## Results for the effective hole mass, effective electron mass and minimum optical phonon frequency of crystals that contain selenium

Using CP2K and optB88-vdW, we determined the effective hole mass, effective electron mass and minimum optical phonon frequency of 12 crystals that contain selenium. The table summarizes these results.

| crystal | structure | hole mass (mₑ) | electron mass (mₑ) | min. optical phonon at Γ (cm⁻¹) |
|---|---|---|---|---|
| Pb4TeSeS2 | Pm | 0.25 | 0.33 | 22 |
| BiSbTeSe2 | R3m | 0.17 | 0.12 | 47 |
| ZnPbSe2 | P3m1 | 0.46 | 0.36 | 46 |
| LiTaSe2 | P6_3/mmc | 0.78 | 0.49 | 40 |
| Ge3PbSe2S2 | Imm2 | 0.25 | 0.84 | -130 |
| WMoTe2Se2 | P-6m2 | 1.08 | 0.47 | 20 |
| HfSeS | P-3m1 | 0.27 | 0.64 | -29 |
| AlSe | C2/m | 0.44 | 0.44 | 112 |
| GaSe | C2/m | 0.29 | 0.25 | 102 |
| InSe | C2/m | 0.27 | 0.21 | 54 |
| Ge3SnSe2S2 | Pm | 0.57 | 0.38 | 30 |
| ScZnAsSe | R3m | 1.61 | 0.18 | 50 |

The calculations placed AlSe at the top of the range in minimum optical phonon frequency, with 112 cm⁻¹, and Ge3PbSe2S2 at the bottom, with -130 cm⁻¹. Across the table, the minimum optical phonon frequency mostly decreased where the effective electron mass increased.

The comparison of AlSe with BiSbTeSe2 ran counter to this: an effective electron mass of 0.44 mₑ against 0.12 mₑ came with a minimum optical phonon frequency of 112 cm⁻¹ against 47 cm⁻¹, so the minimum optical phonon frequency of AlSe was higher. Grouping the crystals showed a mean minimum optical phonon frequency of -27 cm⁻¹ for the 4 that contain sulfur, against 59 cm⁻¹ for all others. Replacing one element by the next heavier member of its group decreased the minimum optical phonon frequency at each step: AlSe 112 cm⁻¹, GaSe 102 cm⁻¹, InSe 54 cm⁻¹.

Where a negative frequency appeared in the table, it represented an imaginary mode, and the corresponding structure was therefore taken as not stable in this form.